We calculated the maximum atomic spin moments of 9 crystals that contain nickel with WC, using SIESTA 5.4.2, and collected the results in the table below. Before these calculations, all structures were relaxed with LDA. We list the mean atomic mass for reference. It is taken from the formula rather than computed.

```
crystal             max. spin moment of an atom (μB)  mean atomic mass (u)
Co4Ni3Cu (Pmmm)                                  1.6                  59.4
ZnCdNi4O8 (F-43m)                                0.7                  38.6
MnCoNi3Pt3 (P-4m2)                               3.1                 109.4
MnNi6O8 (Fm-3m)                                  2.5                  35.7
Fe5Co3Ni2 (P4/mmm)                               2.7                  57.3
CdNi2O4 (spinel)                                 0.7                  42.0
FeNi3 (Cu3Au type)                               2.9                  58.0
Mn4Ni3Pd (Im-3m)                                 3.4                  62.8
ZnNi2O4 (spinel)                                 0.8                  35.3
```

A good pair to compare is MnNi6O8 and ZnNi2O4. Their mean atomic masses are close, at 35.7 u and 35.3 u, while their maximum atomic spin moments are well apart, at 2.5 μB and 0.8 μB. On the whole, the maximum atomic spin moment goes up with the mean atomic mass: where the mean atomic mass is higher, the maximum atomic spin moment is mostly larger too. One exception is Co4Ni3Cu compared with Fe5Co3Ni2: Co4Ni3Cu has the higher mean atomic mass of the two (59.4 u against 57.3 u), yet its maximum atomic spin moment is smaller (1.6 μB against 2.7 μB). We see this again when comparing CdNi2O4 with MnNi6O8. The mean atomic mass is 42.0 u for CdNi2O4 and 35.7 u for MnNi6O8, and the maximum atomic spin moment is 0.7 μB and 2.5 μB respectively, so CdNi2O4 combines the higher mean atomic mass with the smaller maximum atomic spin moment of the two. If we take only the 4 crystals that contain oxygen, the mean maximum atomic spin moment is 1.2 μB. For the rest it is 2.7 μB.